Computed volume per atom and maximum atomic spin moment for crystals that contain iron

The table below lists the volume per atom and maximum atomic spin moment of 12 crystals that contain iron, all calculated with PBE in VASP 6.6.1.

```
crystal,structure,volume per atom (Å³),max. spin moment of an atom (μB)
Fe2Co2Pt3,I4mm,13.4,2.8
Fe9PdPt2,P4/mmm,13.0,2.7
FeNiP6,C2/m,14.6,0.0
Fe2AuGe2,Pmma,15.1,2.1
V13Al9Fe8,R3m,13.0,0.5
FeRh2Sb,I4/mmm,15.1,2.9
Fe7Sn4,P-6m2,15.6,2.5
Cr3Fe3C,Fd-3m,10.3,0.9
FePt3,Pmmm,14.9,3.1
MnFe3P2,Pm,11.3,2.9
FeNiAs6,C2/m,17.9,0.0
CaGa3Fe2,Cmcm,17.1,1.8
```

Knowing the volume per atom of a crystal in this set tells you little about its maximum atomic spin moment. The 3 crystals that contain platinum have a mean maximum atomic spin moment of 2.9 μB. The rest average 1.5 μB.